This table contains 12 crystals that contain titanium. Their density, minimum direct gap and volume per atom were computed with r2SCAN in VASP.

```
crystal,structure,density (g/cm³),minimum direct gap (eV),volume per atom (Å³)
HfTiSi2O8,Pmmm,5.8,1.960,9.725
Li2TiTeO6,R3,4.8,3.324,9.835
HfTi7O16,P1,4.8,2.799,11.029
SrTiO3,Amm2,5.1,2.679,11.991
Ca3HfTi2O9,P-3m1,4.9,2.966,12.187
SrTi3Pb2O9,Amm2,7.1,2.699,12.354
MgTiO3,P4mm,3.2,3.688,12.390
Ca2TiSnO6,Pmm2,4.5,3.627,12.516
BaSrTi2O6,P4mm,5.5,2.619,12.521
TiPbN2,P4/nmm,8.2,0.877,14.418
KZrTiBiO6,Cm,4.7,3.443,16.964
TiGe2O6,C222,3.0,4.643,17.941
```

A general tendency is observed for the density to fall as the minimum direct gap rises. The tendency is not followed by SrTi3Pb2O9 and BaSrTi2O6. Although the minimum direct gap of SrTi3Pb2O9 is larger (2.699 eV against 2.619 eV), its density is higher than that of BaSrTi2O6 (7.1 g/cm³ against 5.5 g/cm³). The density ranges from 3.0 g/cm³ for TiGe2O6 to 8.2 g/cm³ for TiPbN2.